Computed change in volume per atom and substitution energy for point defects in crystals that contain oxygen

Using UPET with PET-OMat-S+D3(BJ), I obtained the change in volume per atom and substitution energy of 10 point defects in crystals that contain oxygen, listed in the table below.

| crystal | crystal structure | defect | change in volume (%) | substitution energy (eV) |
|---|---|---|---|---|
| SiO2 | P4_2/mnm | Se-doped, cell of 24 atoms | 5.77 | 8.52 |
| BaSrTi2O6 | Cm | K-doped, cell of 40 atoms | -0.74 | 3.55 |
| Li2SiO3 | Cmc2_1 | B-doped, cell of 36 atoms | -2.28 | 3.31 |
| Hf3TiO8 | I-42m | La-doped, cell of 24 atoms | 6.03 | 2.77 |
| NbInO4 | P2/c | Cd-doped, cell of 24 atoms | 1.17 | 2.68 |
| InAgO2 | R-3m | Cd-doped, cell of 28 atoms | 0.44 | 2.21 |
| ZrO2 | P4_2/nmc | Y-doped, cell of 24 atoms | 1.76 | 2.07 |
| K3GaO3 | C2/m | Sr-doped, cell of 28 atoms | 0.66 | -0.55 |
| KLiTaNbO6 | R3 | Ba-doped, cell of 40 atoms | 3.43 | -1.88 |
| In2O3 | R3m | Ce-doped, cell of 35 atoms | 1.85 | -4.10 |

The change in volume per atom ranges from -2.28 % for B-doped Li2SiO3 to 6.03 % for La-doped Hf3TiO8. The changes in volume per atom show no clear dependence on the substitution energies in this table.

I treat all defects as neutral, and the reference for exchanged atoms is the pure elements.